Listed below are 9 films with (001) faces together with their band gap and electron affinity. All values were calculated with HSE06@PBE using GPAW. The crystal structures had been relaxed with r2SCAN before these calculations.

| crystal | crystal structure | film | band gap (eV) | electron affinity (eV) |
|---|---|---|---|---|
| HfSe2(001) | P2_1/c | 6.6 Å | 2.3 | 4.32 |
| Si3Sn(001) | Cmcm | 8.0 Å, H-capped | 1.8 | 3.23 |
| NaBF4(001) | Cmcm | 13.8 Å | 10.1 | 1.03 |
| InCl(001) | Cmcm | 6.8 Å | 2.7 | 2.96 |
| PbS(001) | rock salt | 11.8 Å | 1.9 | 2.93 |
| RuSe2(001) | Pa-3 | 9.0 Å | 1.4 | 4.10 |
| MgSe(001) | rock salt | 16.3 Å | 2.8 | 3.04 |
| BaO(001) | rock salt | 13.7 Å | 3.3 | 0.92 |
| RuS2(001) | Pnnm | 19.8 Å | 1.0 | 4.49 |

A tendency can be seen for the band gap to be smaller in crystals whose electron affinity is larger. This does not hold for every pair. HfSe2(001) has a larger electron affinity than Si3Sn(001) (4.32 eV against 3.23 eV), but a larger band gap (2.3 eV against 1.8 eV). The largest band gap in the table is found for NaBF4(001) (10.1 eV), the smallest for RuS2(001) (1.0 eV).